Using SIESTA with WC, the mean nearest-neighbour distance and density were calculated for 14 crystals of space group P2_1/m, and the results are collected in the table below. The mean atomic mass is included for comparison. It is found from the formula rather than from the calculations.

| crystal | mean nearest-neighbour distance (Å) | density (g/cm³) | mean atomic mass (u) |
|---|---|---|---|
| ZrHfSi2 | 2.5860 | 7.909 | 81.5 |
| ZrTaSi2 | 2.5442 | 8.432 | 82.1 |
| ZrTiSi2 | 2.5374 | 5.028 | 48.8 |
| TiNbSi4 | 2.5060 | 4.846 | 42.2 |
| TiTaSi4 | 2.5058 | 6.546 | 56.9 |
| TiPdSi2 | 2.4273 | 5.891 | 52.6 |
| NiPdSi2 | 2.3410 | 6.849 | 55.3 |
| Zr2HfN3 | 2.2488 | 9.475 | 67.2 |
| MgSn3O4 | 2.1404 | 5.904 | 55.6 |
| YScO3 | 2.0922 | 4.887 | 36.4 |
| K2HBrO | 2.0377 | 2.589 | 35.0 |
| MgGe3O4 | 1.9833 | 4.774 | 38.3 |
| BeGa2O4 | 1.7462 | 4.410 | 30.4 |
| Ag2CO3 | 1.6106 | 6.307 | 46.0 |

Crystals with a larger mean nearest-neighbour distance mostly have a higher mean atomic mass as well, although this is a tendency and not a strict rule. ZrTiSi2 departs from this tendency: its mean nearest-neighbour distance is larger than that of Zr2HfN3 (2.5374 Å against 2.2488 Å), yet its mean atomic mass is lower (48.8 u against 67.2 u). Although the mean nearest-neighbour distance of ZrTaSi2 (2.5442 Å) is almost equal to that of TiNbSi4 (2.5060 Å), the mean atomic mass differs clearly: 82.1 u against 42.2 u. Among these crystals, the mean nearest-neighbour distance is largest for ZrHfSi2 (2.5860 Å) and smallest for Ag2CO3 (1.6106 Å).